Using the unnamed code and HISS+SOC, we calculated the ionisation energy, electron affinity and minimum direct gap of 6 films with (110) faces, and the table that follows lists them for each crystal. The crystal structures used here had been relaxed beforehand with HSE06.

| crystal | crystal structure | film | ionisation energy (eV) | electron affinity (eV) | minimum direct gap (eV) |
|---|---|---|---|---|---|
| Ba4P2O(110) | Cmce | 13.0 Å | 2.72 | 1.2 | 1.56 |
| GaAlSb2(110) | I-42d | 13.0 Å | 5.14 | 3.9 | 1.65 |
| GaAlAs2(110) | I-42d | 18.0 Å | 5.78 | 4.0 | 2.28 |
| CdSiP2(110) | I-42d | 6.0 Å | 6.03 | 4.6 | 1.47 |
| Mg2SbN3(110) | Cmc2_1 | 15.4 Å | 6.60 | 3.5 | 3.08 |
| Bi2SeO6(110) | Ccce | 10.7 Å | 7.99 | 3.8 | 4.20 |

The minimum direct gap is largest for Bi2SeO6(110), at 4.20 eV, and smallest for CdSiP2(110), at 1.47 eV. Crystals with a higher ionisation energy tend to have a larger minimum direct gap as well. You can see an exception in CdSiP2(110) and GaAlSb2(110): CdSiP2(110) has the higher ionisation energy of the two, 6.03 eV compared with 5.14 eV, and still its minimum direct gap (1.47 eV) is smaller than that of GaAlSb2(110) (1.65 eV).